**Results for crystals of the Cu3Au type: Poisson's ratio, volume per atom and density of states near the Fermi level**

Calculated values of Poisson's ratio, volume per atom and density of states near the Fermi level for 11 crystals of the Cu3Au type are given below. All runs used PBEsol in VASP 6.6.1.

| crystal | Poisson's ratio | volume per atom (Å³) | DOS within 0.2 eV of the Fermi level (states/eV per atom) |
|---|---|---|---|
| LiIn3 | 0.353 | 22.5 | 0.446 |
| GdPt3 | 0.319 | 17.0 | 0.669 |
| ScAl3 | 0.185 | 16.9 | 0.316 |
| PtMo3 | 0.301 | 15.1 | 0.832 |
| Zn3W | 0.279 | 13.8 | 0.230 |
| GaRu3 | 0.405 | 13.6 | 1.468 |
| Co3Au | 0.285 | 12.1 | 1.060 |
| NbCo3 | 0.265 | 11.5 | 0.989 |
| Ni3Ru | 0.315 | 11.1 | 1.768 |
| NiCu3 | 0.352 | 11.1 | 0.520 |
| Co3Ge | 0.257 | 10.9 | 1.665 |

Comparing the Poisson's ratio with the volume per atom gave no clear pattern for this set. The Poisson's ratio of LiIn3 (0.353) was close to that of NiCu3 (0.352). Their volume per atom still differed clearly, at 22.5 Å³ against 11.1 Å³.